## Point defects in crystals that contain tellurium: distance to the site's neighbours and change in volume per atom

Here are distance to the site's neighbours and change in volume per atom for 9 point defects in crystals that contain tellurium. None of these are measured. They were calculated with PBEsol in GPAW.

```
crystal,crystal structure,defect,mean distance to neighbours (Å),change in volume (%)
Cs2Te5,Cmcm,25% Ba,3.725,-5.037
PbTe,rock salt,"Hf-doped, cell of 32 atoms",2.930,-1.136
InMo3Te3,P6_3/m,"Pb-doped, cell of 28 atoms",3.443,-0.972
Pb4Te3Se,P4/mmm,8.33% Sb,3.144,-0.660
Sn3TeSe2,P-3m1,"Cl-doped, cell of 24 atoms",3.105,0.016
CdPbTe2,R-3m,"Bi-doped, cell of 28 atoms",3.100,0.033
CdHgTeSe,R3m,"In-doped, cell of 28 atoms",2.752,1.148
BeTe,wurtzite,25% Bi,2.547,1.405
RuTe2,Pa-3,"Sb-doped, cell of 24 atoms",2.925,5.423
```

Distance to the site's neighbours and change in volume per atom tend to move in opposite directions. Where the distance to the site's neighbours is larger, the change in volume per atom is usually smaller. The tendency does not hold for Pb4Te3Se with 8.33% Sb and Hf-doped PbTe. The distance to the site's neighbours is 3.144 Å for Pb4Te3Se with 8.33% Sb and 2.930 Å for Hf-doped PbTe. The change in volume per atom is -0.660 % for Pb4Te3Se with 8.33% Sb and -1.136 % for Hf-doped PbTe, so larger for Pb4Te3Se with 8.33% Sb. Compare Hf-doped PbTe and Sb-doped RuTe2. The distance to the site's neighbours is almost equal (2.930 Å, 2.925 Å). The change in volume per atom is not (-1.136 %, 5.423 %).